For 9 crystals that contain magnesium I computed the band gaps using WC as implemented in Quantum ESPRESSO 7.5. The values are collected below. The crystal structures were relaxed beforehand with PBEsol, not with the method used here. Unlike the other columns, the mean atomic mass needs no calculation, since the formula fixes it.

| crystal | structure | band gap (eV) | mean atomic mass (u) |
|---|---|---|---|
| Mg3ZnS4 | Cmmm | 1.18 | 33 |
| MgSe | wurtzite | 2.50 | 52 |
| Mg2AlAgSe4 | I-42m | 1.72 | 62 |
| MgZnO2 | P-4m2 | 1.86 | 30 |
| MgCd2Te3 | P3m1 | 0.98 | 105 |
| MgS | P6_3mc | 3.29 | 28 |
| NaMgAs | P4/nmm | 1.00 | 41 |
| Mg2CrMoO8 | Amm2 | 2.63 | 27 |
| Mg2P2O7 | C2/m | 5.47 | 20 |

There is a tendency for the band gap to be smaller in crystals whose mean atomic mass is higher, but it does not hold for every pair. MgSe does not fit this: its mean atomic mass is higher than that of Mg3ZnS4 (52 u against 33 u), yet its band gap is larger (2.50 eV against 1.18 eV). I see the same kind of exception for Mg2AlAgSe4 and NaMgAs. With 62 u, Mg2AlAgSe4 has a higher mean atomic mass than NaMgAs with 41 u, but its band gap of 1.72 eV is larger than the 1.00 eV of NaMgAs. Mean band gap: 3.32 eV over the 3 crystals that contain oxygen, 1.78 eV over the rest. Mg2P2O7 has the largest band gap in the table, 5.47 eV, and MgCd2Te3 the smallest, 0.98 eV.

I expect these WC band gaps to be smaller than measured ones, as is usual for this method.